# Films with (010) faces and their calculated mean nearest-neighbour distance and surface energy

The following table covers 12 films with (010) faces. Their mean nearest-neighbour distance and surface energy are not measured values but results of PET-OMat-S calculations that I carried out with UPET.

| crystal | crystal structure | film | mean nearest-neighbour distance (Å) | surface energy (J/m²) |
|---|---|---|---|---|
| Nb2CN(010) | C2/m | 6.3 Å | 2.1207 | 2.37 |
| HfO2(010) | P2_1/c | 5.2 Å | 1.9678 | 2.41 |
| Fe2CoPt(010) | Immm | 4.3 Å | 2.4645 | 1.87 |
| GaPd2(010) | Pnma | 8.2 Å | 2.5475 | 1.32 |
| Ba2AlSb(010) | Amm2 | 7.9 Å | 3.1825 | 0.48 |
| CoNiB2(010) | Amm2 | 4.4 Å | 1.9235 | 2.78 |
| Nb2WCN2(010) | Amm2 | 13.3 Å | 2.1792 | 2.78 |
| TiVSi4(010) | Amm2 | 7.0 Å | 2.4624 | 1.83 |
| Ge2SiN4(010) | P2_1/m | 7.6 Å | 1.7491 | 2.16 |
| NiSi(010) | Pmmn | 8.2 Å | 2.3154 | 1.66 |
| Ga3Sb2P(010) | Imm2 | 6.3 Å | 2.5015 | 0.48 |
| Li3Mg2(010) | C2/m | 9.6 Å | 2.9241 | 0.55 |

Where one crystal has a higher surface energy than another, its mean nearest-neighbour distance is in most cases smaller. Compared with Ge2SiN4(010), Nb2WCN2(010) has a higher surface energy, 2.78 J/m² against 2.16 J/m². Its mean nearest-neighbour distance, however, is larger: 2.1792 Å for Nb2WCN2(010) and 1.7491 Å for Ge2SiN4(010). The 3 crystals that contain nitrogen have a mean surface energy of 2.44 J/m², and the others one of 1.49 J/m².